I ran SevenNet-0 calculations in SevenNet 0.13.0 on 15 crystals that contain aluminium, and the table below collects their formation energy, mean nearest-neighbour distance and maximum zone-centre phonon frequency without LO shift. The mean atomic mass is not a calculated result. It follows directly from the formula.

| crystal | structure | formation energy (eV/atom) | mean nearest-neighbour distance (Å) | mean atomic mass (u) | max. phonon at Γ, no LO shift (cm⁻¹) |
|---|---|---|---|---|---|
| AlCo | CsCl type | −0.637 | 2.473 | 43 | 247 |
| Ti2AlAgO6 | P4/mmm | −2.005 | 2.055 | 33 | 823 |
| YAlIn2N4 | P3m1 | −0.581 | 2.096 | 50 | 636 |
| AlCd3Ni3As | Pmm2 | −0.042 | 2.586 | 77 | 305 |
| AlCuRh | half-Heusler | −0.149 | 2.465 | 64 | 296 |
| La2ScAlO6 | R-3 | −3.441 | 2.046 | 45 | 686 |
| AlGaCdSe4 | I-4 | −0.729 | 2.471 | 75 | 336 |
| AlGa4As5 | Imm2 | −0.381 | 2.483 | 68 | 307 |
| Al8NiCuIr2 | C222 | −0.582 | 2.538 | 60 | 310 |
| AlInO3 | Cc | −2.233 | 1.838 | 38 | 769 |
| Al2GaBBi4 | P3m1 | 0.330 | 2.644 | 121 | 327 |
| TiAl2Ni | I4/mmm | −0.346 | 2.642 | 40 | 258 |
| AlAuSe2 | P6_3/mmc | −0.561 | 2.477 | 95 | 343 |
| YAl4GaN6 | P3m1 | −1.169 | 1.937 | 29 | 769 |
| Al2In4Sb5As | P3m1 | −0.144 | 2.744 | 100 | 276 |

- The highest maximum zone-centre phonon frequency without LO shift in the table belongs to Ti2AlAgO6, at 823 cm⁻¹, and the lowest to AlCo, at 247 cm⁻¹.
- Crystals with a higher maximum zone-centre phonon frequency without LO shift mostly have a smaller mean nearest-neighbour distance, though not in every case.
- I note an exception in Al2GaBBi4 and AlCo. The maximum zone-centre phonon frequency without LO shift is 327 cm⁻¹ for Al2GaBBi4 and 247 cm⁻¹ for AlCo, and the mean nearest-neighbour distance is 2.644 Å and 2.473 Å, so the mean nearest-neighbour distance of Al2GaBBi4 is larger.
- The 3 crystals that contain oxygen have a mean maximum zone-centre phonon frequency without LO shift of 759 cm⁻¹. The others average 368 cm⁻¹.